Table of maximum atomic spin moment, gap between filled and empty levels, change in volume per atom and distance to the site's neighbours for gold-doped crystals

For 16 gold-doped crystals, the maximum atomic spin moment, gap between filled and empty levels, change in volume per atom and distance to the site's neighbours were calculated with PBEsol in VASP and are given in the table.

```
crystal    crystal structure                      defect  max. spin moment of an atom (μB)  gap between filled and empty levels (eV)  change in volume (%)  mean distance to neighbours (Å)
K4ZnAs2                 R-3m  Au-doped, cell of 28 atoms                              0.14                                      0.00                  0.07                           2.4196
ZnGeN2                   R3m  Au-doped, cell of 28 atoms                              0.23                                      0.00                  1.98                           2.1746
ZnO                rock salt  Au-doped, cell of 32 atoms                              0.44                                      0.00                  2.92                           2.2865
MgZnO2                  Pmmm  Au-doped, cell of 48 atoms                              0.45                                      0.37                  2.22                           2.2818
Mg2ZnO3                 C2/m  Au-doped, cell of 36 atoms                              0.46                                      0.32                  2.94                           2.2787
ZnGa2O4               spinel  Au-doped, cell of 28 atoms                              0.47                                      0.00                  2.93                           2.1326
Mg2SiSnO6                 R3  Au-doped, cell of 40 atoms                              0.50                                      0.40                  2.16                           2.2768
Mg2SiGeO6                 R3  Au-doped, cell of 40 atoms                              0.50                                      0.00                  2.79                           2.2639
MgCdSn2O6                 R3  Au-doped, cell of 40 atoms                              0.51                                      0.14                  2.38                           2.2966
ZnN2O6                  Pa-3  Au-doped, cell of 36 atoms                              0.51                                      0.57                  3.05                           2.3405
MgSiO3                  C2/c  Au-doped, cell of 40 atoms                              0.54                                      0.51                  3.92                           2.2964
MgF2                P4_2/mnm  Au-doped, cell of 24 atoms                              0.64                                      0.41                  5.25                           2.2348
Ba6Ni5O15                R32  Au-doped, cell of 26 atoms                              1.46                                      0.00                  3.58                           2.0074
HfTiNi2O6                 R3  Au-doped, cell of 40 atoms                              1.52                                      0.33                  2.25                           2.2458
Cr2CdSe4              spinel  Au-doped, cell of 28 atoms                              2.92                                      0.00                 −1.48                           2.5358
MnGeO3                   R-3  Au-doped, cell of 40 atoms                              4.37                                      0.00                  0.84                           2.4386
```

Among the crystals listed, the maximum atomic spin moment is largest for Au-doped MnGeO3 at 4.37 μB and smallest for Au-doped K4ZnAs2 at 0.14 μB. The maximum atomic spin moment and the gap between filled and empty levels do not appear to be related in any clear way here. The mean maximum atomic spin moment is 0.39 μB for the 7 crystals that contain zinc and 1.44 μB for all others in the table.